This screening covers 12 films with (110) faces. For each crystal, the ionisation energy and band gap were computed at the HSEsol level using VASP. Before these calculations, all structures had been relaxed with PBEsol.

| crystal | crystal structure | film | ionisation energy (eV) | band gap (eV) |
|---|---|---|---|---|
| CaCl2(110) | fluorite | 9.4 Å | 7.2 | 5.808 |
| ScAlN2(110) | P4/mmm | 6.4 Å | 4.3 | 2.355 |
| NaCl(110) | rock salt | 9.9 Å | 7.2 | 5.577 |
| GaN(110) | – | 8 Å, Ga at the surface | 5.1 | 0.185 |
| TlCuSe2(110) | I-42d | 8.3 Å | 5.5 | 0.737 |
| In2AsP(110) | – | 9 Å, P at the surface | 5.6 | 1.544 |
| Zn5Te2S3(110) | – | 10 Å, Te at the surface | 5.1 | 1.980 |
| YScIn2N4(110) | – | 9 Å, Y at the surface | 3.7 | 0.649 |
| MgSiAs2(110) | I-42d | 8.4 Å | 5.7 | 1.489 |
| HfTiO4(110) | I4_1md | 9.4 Å | 8.8 | 4.569 |
| NaI(110) | rock salt | 6.8 Å | 6.1 | 3.932 |
| HgTe(110) | zinc blende | 11.5 Å | 5.3 | 0.955 |

The band gap of CaCl2(110) is the largest in this set, at 5.808 eV. At the other end, GaN(110) has a band gap of 0.185 eV. Crystals with a higher ionisation energy tend to have a larger band gap. The trend is not strict. Compare TlCuSe2(110) with ScAlN2(110). The ionisation energy is 5.5 eV for TlCuSe2(110) and 4.3 eV for ScAlN2(110). The band gap, however, is 0.737 eV for TlCuSe2(110) and 2.355 eV for ScAlN2(110), so that of TlCuSe2(110) is smaller.